### Change in volume per atom and substitution energy of titanium-doped crystals

The table holds calculated change in volume per atom and substitution energy of 8 titanium-doped crystals. Method: PET-MAD-S 1.6+D3(BJ). Program: UPET 0.3.1.

| crystal | crystal structure | defect | change in volume (%) | substitution energy (eV) |
|---|---|---|---|---|
| TaNb3Sb4 | Cm | Ti-doped, cell of 32 atoms | 0.0 | -0.68 |
| MgTa2O6 | P4_2/mnm | Ti-doped, cell of 36 atoms | -0.3 | 1.70 |
| Sc3Zn2InO8 | Cm | Ti-doped, cell of 28 atoms | -1.4 | 0.94 |
| Li2NbBiO6 | R-3 | Ti-doped, cell of 40 atoms | -0.3 | 1.29 |
| Y3Al2GaIn2N8 | Cm | Ti-doped, cell of 32 atoms | -2.9 | -0.47 |
| Y2ScInN4 | R3m | Ti-doped, cell of 32 atoms | -1.4 | -3.28 |
| Sc3AlN4 | I4/mmm | Ti-doped, cell of 32 atoms | -1.0 | 0.67 |
| HfS2 | CdI2 type | Ti-doped, cell of 27 atoms | -1.8 | 1.01 |

The substitution energy and the change in volume per atom show no clear relation in this table. The crystals that contain nitrogen number 3. Their substitution energy is -1.03 eV on average, against 0.85 eV for the others. The substitution energy is highest for Ti-doped MgTa2O6 (1.70 eV) and lowest for Ti-doped Y2ScInN4 (-3.28 eV).